**Values of maximum atomic spin moment and band gap calculated for crystals that contain zirconium**

The table lists the maximum atomic spin moment and band gap of 7 crystals that contain zirconium, calculated with LDA in SIESTA. Geometries come from a separate, earlier relaxation with PBE. The mean atomic mass is independent of the calculations, being determined by the formula.

| crystal | max. spin moment of an atom (μB) | mean atomic mass (u) | band gap (eV) |
|---|---|---|---|
| Zr2TiVN4 (P4mm) | 0.63 | 42.16 | 0.00 |
| BaZrFe2O6 (R3) | 3.62 | 43.62 | 0.74 |
| ZrFe2PbO6 (R3) | 3.63 | 50.61 | 0.76 |
| CaZrFe2O6 (R32) | 3.58 | 33.90 | 0.61 |
| Sr2ZrRuO6 (P4/mmm) | 0.89 | 46.35 | 0.00 |
| SrZrFe2O6 (R32) | 3.60 | 38.65 | 0.73 |
| ZrTi3W4Si8 (Pm) | 0.00 | 74.68 | 0.00 |

Ordered by maximum atomic spin moment, the crystals fall roughly into the same order of band gap. The 4 crystals that contain iron have a mean band gap of 0.71 eV, the others one of 0.00 eV.

Band gaps calculated with LDA are usually smaller than measured ones.